**Table of volume per atom and density for crystals that contain iron**

What follows is a table of volume per atom and density for 7 crystals that contain iron, computed with Quantum ESPRESSO at the RPBE level. The column with the mean atomic mass is taken from the formula of each crystal rather than from the calculations.

```
crystal    structure  volume per atom (Å³)  mean atomic mass (u)  density (g/cm³)
LaFePtSn2      I-4m2                 23.78                 125.5              8.8
LaFePtSi2      I-4m2                 17.55                  89.2              8.4
FeRh       CsCl type                 14.09                  79.4              9.4
FeCo       CsCl type                 11.87                  57.4              8.0
Fe2CoNi        P-6m2                 11.65                  57.3              8.2
TiVMnFe         P4mm                 12.65                  52.4              6.9
FeB4            Pnnm                  7.25                  19.8              4.5
```

- In general, the density follows the mean atomic mass: where the mean atomic mass is higher, the density is usually higher too.
- Set against FeRh, LaFePtSn2 breaks the pattern: with 125.5 u its mean atomic mass is higher than the 79.4 u of FeRh, but with 8.8 g/cm³ its density is lower than the 9.4 g/cm³ of FeRh.
- Even with heavier atoms, LaFePtSn2 ends up less dense than FeRh, because its volume per atom of 23.78 Å³ exceeds the 14.09 Å³ of FeRh by enough to compensate. Since density is simply mean atomic mass over volume per atom, nothing else is needed to explain this.
- The density ranges from 4.5 g/cm³ for FeB4 up to 9.4 g/cm³ for FeRh.

RPBE usually gives volumes slightly larger than measured ones, and so densities that are slightly too low.